# Crystals of three elements: Poisson's ratio, longitudinal speed of sound and Young's modulus

Using LAMMPS 22 Jul 2025 and EAM, we calculated the Poisson's ratio, longitudinal speed of sound and Young's modulus of 12 crystals of three elements, and the table that follows lists them for each crystal.

\begin{tabular}{lrrrr}
\hline
crystal & structure & Poisson's ratio & longitudinal speed of sound (km/s) & Young's modulus (GPa) \\
\hline
CoNi6Pd & P4/mmm & 0.32 & 5.3 & 185.1 \\
Ta2W2Mo3 & C2/m & 0.31 & 5.2 & 297.1 \\
Co3NiCu2 & Cm & 0.31 & 5.2 & 171.8 \\
Fe2CoPd & Cmmm & 0.36 & 4.9 & 135.9 \\
Ti3TaW4 & Cmmm & 0.31 & 4.8 & 216.5 \\
FePd2Pt & Pmmm & 0.37 & 4.7 & 176.6 \\
Fe3Pd2Pt & P4/mmm & 0.36 & 4.6 & 153.8 \\
FeNi2Pt & Pm & 0.37 & 4.5 & 154.9 \\
CoNiPt & Imm2 & 0.37 & 4.4 & 155.9 \\
CoCuAg & Imm2 & 0.39 & 4.3 & 87.6 \\
FeCo3Pt4 & P-4m2 & 0.37 & 4.3 & 174.5 \\
CoAgAu2 & C2/m & 0.39 & 3.8 & 113.8 \\
\hline
\end{tabular}

As for the Young's modulus, the two ends of the range are marked by Ta2W2Mo3 with 297.1 GPa and by CoCuAg with 87.6 GPa. If you plot the Young's modulus against the Poisson's ratio, most points follow a falling trend, so a higher Poisson's ratio usually means a lower Young's modulus. Not every pair follows the trend. Compare FePd2Pt and Fe2CoPd: the Poisson's ratio is 0.37 for FePd2Pt and 0.36 for Fe2CoPd, while the Young's modulus is 176.6 GPa and 135.9 GPa, so here the Young's modulus is higher for the crystal whose Poisson's ratio is higher. A mean Young's modulus of 146.4 GPa is found for the 7 crystals that contain cobalt, against 199.8 GPa for all the others.